### Volume per atom and density calculated for crystals that contain nickel

Using the unnamed code with r2SCAN+rVV10, we computed the volume per atom and density of 11 crystals that contain nickel. The results are listed in the table. Unlike the other columns, the mean atomic mass did not come from the calculations, since it follows from the formula alone.

| crystal | volume per atom (Å³) | density (g/cm³) | mean atomic mass (u) |
|---|---|---|---|
| V7Ni (I4/mmm) | 12.7 | 6.8 | 52 |
| Al2NiRu (Heusler) | 12.4 | 7.2 | 53 |
| NiGe (CsCl type) | 12.5 | 8.7 | 66 |
| NiGe (Pnma) | 13.1 | 8.3 | 66 |
| NiSe2 (P6_3mc) | 18.6 | 6.4 | 72 |
| Nb3Ni (Pm-3n) | 16.2 | 8.7 | 84 |
| MnFe3Ni2Pt2 (Pmmm) | 12.8 | 11.8 | 91 |
| SrTaNiAs2 (I-4m2) | 20.4 | 7.8 | 95 |
| In2Ni (P4/mmm) | 19.2 | 8.3 | 96 |
| NiPb3P4 (I-42m) | 24.9 | 6.7 | 101 |
| NiPt (P4/mmm) | 13.0 | 16.3 | 127 |

- When the crystals were compared, those with a higher mean atomic mass mostly also had a larger volume per atom.
- An exception to this was NiPt: its mean atomic mass (127 u) was higher than that of NiSe2 (72 u), but its volume per atom (13.0 Å³) was smaller than that of NiSe2 (18.6 Å³).
- The largest volume per atom in the table was found for NiPb3P4, at 24.9 Å³, while the smallest volume per atom was that of Al2NiRu, at 12.4 Å³.